We calculated the densities of states near the Fermi level of 15 crystals that contain phosphorus with LAK, using VASP, and collect the values below. Before these calculations, all structures were relaxed with a different method, PBEsol. No calculation was needed for the mean atomic mass, which follows from the formula.

| crystal | mean atomic mass (u) | DOS within 0.2 eV of the Fermi level (states/eV per atom) |
|---|---|---|
| ErP2 (P6/mmm) | 76.4 | 0.868 |
| Fe4P (Pm-3m) | 50.9 | 0.527 |
| CrGaP (P-62m) | 50.9 | 0.513 |
| TiCrP (P-62m) | 43.6 | 0.477 |
| LiCu4As2P (P4/mmm) | 55.2 | 0.465 |
| CaNi2P2 (I4/mmm) | 43.9 | 0.415 |
| EuZn2AsP (P3m1) | 77.7 | 0.339 |
| LiYAgP2 (Pmmm) | 53.1 | 0.288 |
| AlSbP2Br2 (P2/m) | 61.7 | 0.200 |
| EuZn2SbP (P3m1) | 87.1 | 0.191 |
| LiYZnP2 (Pmmm) | 44.6 | 0.186 |
| In4Sb2PN (R3m) | 93.5 | 0.151 |
| AlBPN (Pmm2) | 20.7 | 0.148 |
| Al4Sb2PN (R3m) | 49.6 | 0.144 |
| ZrZn4As2P2 (P4/mmm) | 62.7 | 0.111 |

We find no clear link between the density of states near the Fermi level and the mean atomic mass for this set of crystals. ErP2 reaches the highest density of states near the Fermi level in the table (0.868 states/eV per atom), while ZrZn4As2P2 has the lowest (0.111 states/eV per atom). Crystals that contain nitrogen (3 in the table) reach a mean density of states near the Fermi level of 0.148 states/eV per atom, compared with 0.382 states/eV per atom for the rest.